The formation energy and band gap reported here for 8 crystals that contain titanium are calculated values. I obtained them with r2SCAN+rVV10, as implemented in the unnamed plane-wave code, and list them in the table.

| crystal | structure | formation energy (eV/atom) | band gap (eV) |
|---|---|---|---|
| Ti3TaMn4 | Fmmm | -0.13 | 0.00 |
| Ti2NiW | P4/mmm | -0.19 | 0.00 |
| TiPdSi | P-62m | -0.85 | 0.00 |
| TiNbSe | P4/nmm | -0.88 | 0.00 |
| TiZn2PbO6 | R3 | -1.97 | 2.13 |
| ZrTiPb2O6 | I4mm | -2.68 | 2.59 |
| TiZnO3 | R-3 | -2.71 | 3.47 |
| ZrTiO4 | Pmma | -3.53 | 2.44 |

On the whole, the formation energy falls as the band gap rises: where the band gap is larger, the formation energy is mostly lower. The trend breaks down for ZrTiPb2O6 relative to ZrTiO4. Its band gap is larger, at 2.59 eV against 2.44 eV, but its formation energy is higher, at -2.68 eV/atom against -3.53 eV/atom.